How crystals that contain oxygen compare in band gaps

What follows are the calculated band gaps of 8 crystals that contain oxygen. The method was PBE, and the program was CP2K. The calculations did not produce the mean atomic mass. It follows from the formula of each crystal.

```
crystal               structure  mean atomic mass (u)  band gap (eV)
MoSeO                     P2_13                 63.64           0.00
ZrTa2SiO8                 P-4m2                 50.77           0.00
Ba2TaBiO6                P4/mmm                 76.06           0.00
CdTiO3         cubic perovskite                 41.65           0.00
V4AgBiO12                   P-1                 39.59           1.54
SnO2                     P3_121                 50.24           1.88
ZrHf2Ti4SnO16                C2                 42.27           2.79
Sr2WO5                     Pnma                 54.88           2.83
```

The mean atomic mass of ZrTa2SiO8 is 50.77 u, and that of SnO2 is 50.24 u. These are nearly the same. The band gap, 0.00 eV against 1.88 eV, is clearly not. There is no clear link between the mean atomic mass and the band gap in these crystals.